### Computed values: minimum optical phonon frequency, mean nearest-neighbour distance and density of crystals that contain aluminium

This table holds calculated minimum optical phonon frequency, mean nearest-neighbour distance and density for 9 crystals that contain aluminium. The method was MACE-MPA-0, run in MACE. Unlike the other values, the mean atomic mass is simply worked out from the formula.

```
crystal            min. optical phonon at Γ (cm⁻¹)  mean atomic mass (u)  mean nearest-neighbour distance (Å)  density (g/cm³)
MgSc2Al (Heusler)                           193.67                    35                               3.0147            2.779
Al5Cu (P2/m)                                 69.63                    33                               2.7323            3.534
Ba2AlOsS6 (Fm-3m)                          -133.36                    68                               2.5932            5.169
KHf2AlO6 (P4/mmm)                          -313.12                    52                               2.1977            6.251
La2AlBiO6 (Fm-3m)                          -264.47                    61                               2.1178            7.259
La2LuAlO6 (Pm)                               59.41                    58                               2.0387            5.639
LaAl2FeO6 (R32)                            -207.58                    34                               1.9688            5.452
CaTiAl2O6 (R32)                            -342.90                    24                               1.8976            3.984
AlNO4 (P2_1)                                 55.51                    17                               1.4362            2.489
```

The highest density belongs to La2AlBiO6, with 7.259 g/cm³. The lowest density belongs to AlNO4, with 2.489 g/cm³. Here mean atomic mass and density mostly rise together. A higher mean atomic mass usually comes with a higher density. Ba2AlOsS6 and KHf2AlO6 break the pattern. With 68 u against 52 u, Ba2AlOsS6 has the higher mean atomic mass. Its density of 5.169 g/cm³ is lower than the 6.251 g/cm³ of KHf2AlO6. Ba2AlOsS6 has the heavier atoms, yet it is the less dense of the two. The reason is space. Its volume per atom is 21.981 Å³, against 13.789 Å³ for KHf2AlO6. Density is mean atomic mass over volume per atom, so this settles it. Likewise, compare MgSc2Al with CaTiAl2O6. With 35 u, MgSc2Al has the higher mean atomic mass, while CaTiAl2O6 has 24 u. Still, the density of MgSc2Al is lower: 2.779 g/cm³, whereas CaTiAl2O6 has 3.984 g/cm³. MgSc2Al is the less dense crystal, though its atoms are heavier. That comes down to volume. Each atom occupies 21.093 Å³ in MgSc2Al and 9.916 Å³ in CaTiAl2O6. Mass divided by volume per atom gives the density. 3 crystals in the table contain lanthanum. Their mean density is 6.117 g/cm³. The rest average 4.034 g/cm³.

Look for negative frequencies first. Each one is an imaginary frequency, and even one is enough to show that the structure is unstable in this form.